The table below lists the minimum direct gaps of 9 crystals that contain barium, calculated with SCAN in VASP. All structures had first been relaxed with a separate method, PBEsol. You can get the mean atomic mass from the formula alone, without any calculation of the crystal.

<table>
<tr><th>crystal</th><th>structure</th><th>mean atomic mass (u)</th><th>minimum direct gap (eV)</th></tr>
<tr><td>BaTiAl2O6</td><td>P4/mmm</td><td>33.52</td><td>1.008</td></tr>
<tr><td>Ba4P2ClF</td><td>C2/m</td><td>83.21</td><td>1.294</td></tr>
<tr><td>BaGeCO</td><td>P3m1</td><td>59.49</td><td>1.340</td></tr>
<tr><td>BaIBr</td><td>half-Heusler</td><td>114.71</td><td>4.500</td></tr>
<tr><td>BaHf2PbO6</td><td>P4/mmm</td><td>79.75</td><td>3.863</td></tr>
<tr><td>BaCaTi2O6</td><td>P4mm</td><td>36.91</td><td>2.713</td></tr>
<tr><td>BaICl</td><td>half-Heusler</td><td>99.89</td><td>4.915</td></tr>
<tr><td>Ba2ZrHfO6</td><td>P4/mmm</td><td>64.04</td><td>4.044</td></tr>
<tr><td>BaNa4S2Cl2</td><td>P4/mmm</td><td>40.48</td><td>2.899</td></tr>
</table>

Crystals with a higher mean atomic mass mostly have a larger minimum direct gap as well. BaNa4S2Cl2 and Ba4P2ClF break the rule: Ba4P2ClF has a higher mean atomic mass (83.21 u against 40.48 u) and still a smaller minimum direct gap (1.294 eV against 2.899 eV).